Computed distance to the site's neighbours, change in volume per atom and maximum gap near the Fermi level across hydrogen-doped crystals

The table lists the distance to the site's neighbours, change in volume per atom and maximum gap near the Fermi level of 14 hydrogen-doped crystals, calculated with PBEsol in VASP.

\begin{tabular}{lrrrrr}
\hline
crystal & crystal structure & defect & mean distance to neighbours (Å) & change in volume (\%) & max. gap near the Fermi level (eV) \\
\hline
MgCO3 & R-3c & H-doped, cell of 30 atoms & 1.1118 & 0.5 & 4.1 \\
K2NiO2 & I4/mmm & H-doped, −1\% biaxial strain in the (001) plane, cell of 25 atoms & 1.5779 & -0.4 & 0.4 \\
Si3Bi2O9 & P6\_3/m & H-doped, cell of 28 atoms & 1.6976 & 0.8 & 2.7 \\
Ti3SiO8 & P-4m2 & H-doped, cell of 24 atoms & 1.7793 & -0.4 & 3.3 \\
LiF & wurtzite & H-doped, cell of 36 atoms & 1.8786 & 0.0 & 5.8 \\
WO3 & ReO3 type & H-doped, cell of 32 atoms & 1.9280 & -0.4 & 0.6 \\
GeO2 & Pbcn & H-doped, cell of 24 atoms & 1.9996 & 2.4 & 2.2 \\
ZnO & zinc blende & H-doped, cell of 32 atoms & 2.0058 & 0.3 & 1.2 \\
SrTiO3 & P4/mbm & H-doped, cell of 30 atoms & 2.0117 & 0.0 & 2.0 \\
MgZnO2 & Pm & H-doped, cell of 32 atoms & 2.0999 & 1.5 & 2.1 \\
SiC & wurtzite & H-doped, cell of 48 atoms & 2.1086 & 0.5 & 1.4 \\
ZrO2 & P2\_1/c & H-doped, cell of 24 atoms & 2.1314 & -0.1 & 3.6 \\
Mg4ZnO5 & R-3m & H-doped, cell of 40 atoms & 2.1783 & 1.3 & 3.6 \\
SrO & rock salt & H-doped, cell of 32 atoms & 2.6621 & 0.2 & 3.1 \\
\hline
\end{tabular}

H-doped LiF has the largest maximum gap near the Fermi level, 5.8 eV, while H-doped K2NiO2 has the smallest, 0.4 eV. The change in volume per atom and the maximum gap near the Fermi level vary here without an evident connection.